# Bismuth-doped crystals: change in volume per atom, substitution energy and distance to the site's neighbours

Change in volume per atom, substitution energy and distance to the site's neighbours, calculated with SevenNet-0 in SevenNet, for 9 bismuth-doped crystals. Values are below.

| crystal | crystal structure | defect | change in volume (%) | substitution energy (eV) | mean distance to neighbours (Å) |
|---|---|---|---|---|---|
| SiC | wurtzite | Bi-doped, cell of 36 atoms | 4.0 | 4.949 | 2.20 |
| BeCd2Te3 | P3m1 | Bi-doped, cell of 24 atoms | 1.0 | 1.423 | 2.77 |
| ZrHfO4 | P-4m2 | Bi-doped, cell of 24 atoms | 2.9 | 7.215 | 2.27 |
| PtGe2 | Pnnm | Bi-doped, cell of 24 atoms | 2.9 | 0.300 | 2.83 |
| Si | diamond | Bi-doped, cell of 54 atoms | 1.2 | 1.001 | 2.65 |
| RhSn2 | I4/mcm | Bi-doped, cell of 24 atoms | 1.0 | 0.413 | 3.31 |
| Si5Ge4C | R3m | Bi-doped, cell of 30 atoms | 3.4 | 1.144 | 2.70 |
| SiGe3O8 | C2/m | Bi-doped, cell of 36 atoms | 4.5 | 3.907 | 2.13 |
| Li2NbOsO6 | R-3 | Bi-doped, cell of 40 atoms | 2.9 | 5.213 | 2.28 |

Where the substitution energy is higher, the distance to the site's neighbours is mostly smaller. Not all pairs follow. For Bi-doped BeCd2Te3, substitution energy is 1.423 eV and distance to the site's neighbours is 2.77 Å. For Bi-doped Si, substitution energy is 1.001 eV and distance to the site's neighbours is 2.65 Å. So the higher substitution energy comes with the larger distance to the site's neighbours here.

Same for Bi-doped ZrHfO4 and Bi-doped SiGe3O8. Bi-doped ZrHfO4 has the higher substitution energy, 7.215 eV against 3.907 eV. Its distance to the site's neighbours of 2.27 Å is still larger than the 2.13 Å of Bi-doped SiGe3O8. 3 crystals contain oxygen. Their mean distance to the site's neighbours is 2.23 Å. The others average 2.74 Å. The defect energies use the pure elements as the source and sink of atoms. All defects are neutral.